Maximum zone-centre phonon frequency without LO shift and net spin moment per atom for crystals with the Heusler structure

Each row is one of 12 crystals with the Heusler structure. The columns hold maximum zone-centre phonon frequency without LO shift and net spin moment per atom. The values come from PBEsol calculations run in VASP.

```json
[
  {"crystal": "GaCoRe2", "max. phonon at Γ, no LO shift (cm⁻¹)": 245, "net moment per atom (μB)": 0.289},
  {"crystal": "GaNi2Ru", "max. phonon at Γ, no LO shift (cm⁻¹)": 218, "net moment per atom (μB)": 0.255},
  {"crystal": "MnAg2Sn", "max. phonon at Γ, no LO shift (cm⁻¹)": 148, "net moment per atom (μB)": 1.030},
  {"crystal": "MnAlNi2", "max. phonon at Γ, no LO shift (cm⁻¹)": 326, "net moment per atom (μB)": 1.005},
  {"crystal": "Co2RuSi", "max. phonon at Γ, no LO shift (cm⁻¹)": 273, "net moment per atom (μB)": 0.916},
  {"crystal": "MnAg2Si", "max. phonon at Γ, no LO shift (cm⁻¹)": 188, "net moment per atom (μB)": 1.019},
  {"crystal": "MnInNi2", "max. phonon at Γ, no LO shift (cm⁻¹)": 230, "net moment per atom (μB)": 1.026},
  {"crystal": "Co2MoGe", "max. phonon at Γ, no LO shift (cm⁻¹)": 201, "net moment per atom (μB)": 0.566},
  {"crystal": "ZnCo2As", "max. phonon at Γ, no LO shift (cm⁻¹)": 229, "net moment per atom (μB)": 0.320},
  {"crystal": "MnGaNi2", "max. phonon at Γ, no LO shift (cm⁻¹)": 260, "net moment per atom (μB)": 0.991},
  {"crystal": "MnW2Si", "max. phonon at Γ, no LO shift (cm⁻¹)": 317, "net moment per atom (μB)": 0.383},
  {"crystal": "GaCo2Re", "max. phonon at Γ, no LO shift (cm⁻¹)": 230, "net moment per atom (μB)": 0.903}
]
```

Knowing the maximum zone-centre phonon frequency without LO shift of a crystal here says little about its net spin moment per atom. The series MnAlNi2 1.005 μB, MnGaNi2 0.991 μB, MnInNi2 1.026 μB replaces one element by the next one down its group. The net spin moment per atom does not follow a single direction.

The net spin moment per atom ranges from 0.255 μB for GaNi2Ru to 1.030 μB for MnAg2Sn. MnInNi2 and ZnCo2As share almost the same maximum zone-centre phonon frequency without LO shift: 230 cm⁻¹ against 229 cm⁻¹. Their net spin moment per atom differs clearly: 1.026 μB against 0.320 μB.